Computed densities of states near the Fermi level for crystals that contain beryllium

For 8 crystals that contain beryllium I calculated densities of states near the Fermi level with PBE. The runs were done in VASP, and the results are in the table. All calculations use structures relaxed previously with PBEsol. Unlike the other columns, mean atomic mass follows from the formula and was not calculated.

```
crystal   structure  DOS within 0.2 eV of the Fermi level (states/eV per atom)  mean atomic mass (u)
BeGeAs2        P3m1                                                        0.1                  57.9
Be3Ga         P-6m2                                                        0.2                  24.2
Be3Ni        I4/mmm                                                        0.2                  21.4
Be3In         P-6m2                                                        0.3                  35.5
Be3Al         P-6m2                                                        0.3                  13.5
Be3Sn         P-6m2                                                        0.5                  36.4
BeCoNiGe      F-43m                                                        0.6                  49.8
Ti3Be2Ga      P-3m1                                                        0.8                  38.6
```

- The density of states near the Fermi level of Ti3Be2Ga is the highest in the set (0.8 states/eV per atom), and that of BeGeAs2 is the lowest (0.1 states/eV per atom).
- There is no discernible trend of mean atomic mass with density of states near the Fermi level among these entries.
- Density of states near the Fermi level is not monotonic down the group: Be3Al 0.3 states/eV per atom, Be3Ga 0.2 states/eV per atom, Be3In 0.3 states/eV per atom.